## Band gap and ionisation energy of films with (11-20) faces

Listed below are the band gap and ionisation energy of 6 films with (11-20) faces. All values were obtained from HSE03 calculations in the unnamed code. All crystal structures were relaxed beforehand with PBE.

```
crystal,crystal structure,film,band gap (eV),ionisation energy (eV)
MgZn3O4(11-20),R-3m,6.1 Å,1.740,5.752
GaInAs2(11-20),P3m1,10.5 Å,1.295,5.286
Ga5As2P3(11-20),R3m,5.9 Å,0.864,5.578
Mg3HgSeS3(11-20),P3m1,10.3 Å,2.554,6.373
ZnAlInO4(11-20),R3m,8.2 Å,2.909,6.867
InBPN(11-20),P3m1,5.1 Å,0.912,5.294
```

The ionisation energy tends to increase with the band gap: crystals whose band gap is larger mostly have a higher ionisation energy. Although the band gap of GaInAs2(11-20) (1.295 eV) is larger than that of Ga5As2P3(11-20) (0.864 eV), the ionisation energy of GaInAs2(11-20) (5.286 eV) is lower than that of Ga5As2P3(11-20) (5.578 eV). Among the listed crystals, the ionisation energy is highest for ZnAlInO4(11-20) (6.867 eV) and lowest for GaInAs2(11-20) (5.286 eV).